Using Elk 10.4.9 and AM05, we determined the Fermi velocity and density of states near the Fermi level of 9 crystals with the hcp structure. The table summarizes these results. The calculations were carried out on structures relaxed with PBEsol.

```
crystal	mean Fermi velocity (×10⁵ m/s)	DOS within 0.2 eV of the Fermi level (states/eV per atom)
Re	5.5	0.849
Lu	3.1	1.625
Sr	2.6	1.351
Li	7.9	0.490
Y	2.7	1.936
Zn	13.7	0.200
Tc	5.3	1.028
Ti	2.8	1.067
Ag	12.9	0.279
```

The highest Fermi velocity in the table was found for Zn, at 13.7 ×10⁵ m/s, and the lowest for Sr, at 2.6 ×10⁵ m/s. Across the table, the density of states near the Fermi level mostly decreased where the Fermi velocity increased. The comparison of Lu with Sr ran counter to this: a Fermi velocity of 3.1 ×10⁵ m/s against 2.6 ×10⁵ m/s came with a density of states near the Fermi level of 1.625 states/eV per atom against 1.351 states/eV per atom, so the density of states near the Fermi level of Lu was higher.